Calculated maximum shift of a host atom, gap between filled and empty levels and defect formation energy are given here for 8 point defects in crystals that contain strontium. The method is r2SCAN, and the program is GPAW.

| crystal | crystal structure | defect | max. shift of a host atom (Å) | gap between filled and empty levels (eV) | defect formation energy (eV) |
|---|---|---|---|---|---|
| SrCl2 | fluorite | Cl vacancy, cell of 23 atoms | 0.0 | 0.85 | 0.6 |
| SrHBr | P4/nmm | Br vacancy, cell of 23 atoms | 0.1 | 0.60 | 4.4 |
| CsSrCl3 | Cmcm | Cl vacancy (4-fold site), cell of 29 atoms | 0.1 | 0.90 | 4.8 |
| BaSrCd4As4 | P-3m1 | Ba-on-Cd antisite (site 1 of 2), cell of 30 atoms | 0.3 | 0.73 | -0.2 |
| BaSr3F8 | Pm-3m | Ba interstitial, cell of 25 atoms | 0.3 | 0.44 | 4.8 |
| SrSi2 | P4_132 | Si vacancy, cell of 23 atoms | 0.4 | 0.00 | 0.5 |
| SrAgAs | P6_3/mmc | F interstitial, cell of 25 atoms | 0.7 | 0.00 | -3.7 |
| Sr3AsBr3 | Pm-3m | Br interstitial, cell of 29 atoms | 1.6 | 0.00 | -0.9 |

Of the crystals in the table, the Br interstitial in Sr3AsBr3 has the largest maximum shift of a host atom, at 1.6 Å. The smallest maximum shift of a host atom belongs to the Cl vacancy in SrCl2, at 0.0 Å. The table shows a tendency. As the gap between filled and empty levels grows, the maximum shift of a host atom mostly falls. One exception is the Cl vacancy in CsSrCl3. Its gap between filled and empty levels of 0.90 eV exceeds the 0.85 eV of the Cl vacancy in SrCl2. Its maximum shift of a host atom, 0.1 Å, is nevertheless larger than the 0.0 Å of the Cl vacancy in SrCl2. The mean maximum shift of a host atom is 0.9 Å for crystals that contain arsenic. There are 3 of them. The remaining crystals average 0.2 Å.

The defects are neutral. Their energies refer to atoms exchanged with the pure elements.